**Crystals of four elements: calculated shear modulus and Debye temperature**

The table lists shear modulus and Debye temperature for 15 crystals of four elements, all calculated at the PBE level with VASP 6.6.1.

```
crystal,shear modulus (GPa),elastic Debye temperature (K)
B6AsP2N3 (P31m),162.9,1043
NiCuIrRu (Pmm2),109.9,407
Ba2YbSbO6 (Fm-3m),86.0,458
Al6AsPN4 (Cm),75.9,665
Cd2GeSnO6 (R3),74.6,469
AlGaInAs3 (Imm2),33.9,301
Al2InSb2As (Cm),27.7,264
CaIn2SbP (P6_3mc),23.8,239
GaIn3Sb3P (Pmm2),22.2,215
Mg2Zn2TeS3 (Amm2),22.0,290
SnPb2SeS2 (P3m1),21.8,196
MgCdSeS (Pmm2),16.9,234
Cs2NaYF6 (Fm-3m),16.2,242
Cd4TeSeS2 (Pm),15.4,189
Cd2HgSe2S (I-4m2),14.9,173
```

Of all entries, B6AsP2N3 has the highest Debye temperature (1043 K) and Cd2HgSe2S the lowest (173 K). Broadly, where the shear modulus is higher, the Debye temperature is higher too. Not every pair fits. GaIn3Sb3P has 22.2 GPa for the shear modulus and Cs2NaYF6 has 16.2 GPa, but the Debye temperature of GaIn3Sb3P (215 K) is lower than that of Cs2NaYF6 (242 K). Compare NiCuIrRu with Al6AsPN4 as well. The shear modulus of NiCuIrRu is higher (109.9 GPa vs 75.9 GPa), while the Debye temperature of NiCuIrRu is lower (407 K vs 665 K).